# Data set: substitution energy and maximum gap near the Fermi level of antimony-doped crystals

This data set lists the substitution energy and maximum gap near the Fermi level of 12 antimony-doped crystals, all calculated with PBEsol in GPAW 26.7.0.

| crystal | crystal structure | defect | substitution energy (eV) | max. gap near the Fermi level (eV) |
|---|---|---|---|---|
| Mg3ZnGe2O8 | R-3m | Sb-doped, cell of 28 atoms | 2.26 | 1.2 |
| TiGeO3 | – | Sb-doped, sheet, cell of 30 atoms | 0.90 | 1.6 |
| GeSnTeSe | R3m | Sb-doped, cell of 28 atoms | 0.77 | 0.3 |
| Ga2S3 | P6_1 | Sb-doped, cell of 30 atoms | 1.98 | 0.7 |
| Pt3Se5S | – | Sb-doped, sheet, cell of 36 atoms | 1.09 | 1.1 |
| MgF2 | P4_2/mnm | Sb-doped, −2.4% biaxial strain in the (001) plane, cell of 24 atoms | 7.58 | 3.0 |
| Zn2TeSe | P-4m2 | Sb-doped, cell of 32 atoms | 1.60 | 0.7 |
| Si3Ge7 | Imm2 | Sb-doped, cell of 30 atoms | 0.93 | 0.3 |
| CdAs2 | I4_122 | Sb-doped, cell of 24 atoms | 0.17 | 0.2 |
| SnSiO4 | Cmmm | Sb-doped, cell of 24 atoms | 4.43 | 0.9 |
| MgTe | wurtzite | Sb-doped, cell of 36 atoms | 2.39 | 2.0 |
| Ba2HfTiO6 | Amm2 | Sb-doped, cell of 40 atoms | 6.08 | 2.0 |

As a rule, though not without exceptions, the crystals whose substitution energy is higher are also those whose maximum gap near the Fermi level is larger. Set against Sb-doped TiGeO3, Sb-doped Ga2S3 breaks the pattern: with 1.98 eV its substitution energy is higher than the 0.90 eV of Sb-doped TiGeO3, but with 0.7 eV its maximum gap near the Fermi level is smaller than the 1.6 eV of Sb-doped TiGeO3. The crystals Sb-doped SnSiO4 and Sb-doped Mg3ZnGe2O8 likewise depart from the tendency. Although Sb-doped SnSiO4 has the higher substitution energy of the two, 4.43 eV against 2.26 eV for Sb-doped Mg3ZnGe2O8, it shows the smaller maximum gap near the Fermi level, 0.9 eV against 1.2 eV. Averaged over the 3 crystals that contain magnesium, the substitution energy is 4.08 eV. For the remaining crystals the mean is 1.99 eV. Of all entries, Sb-doped MgF2 has the highest substitution energy, at 7.58 eV, while Sb-doped CdAs2 has the lowest substitution energy, at 0.17 eV.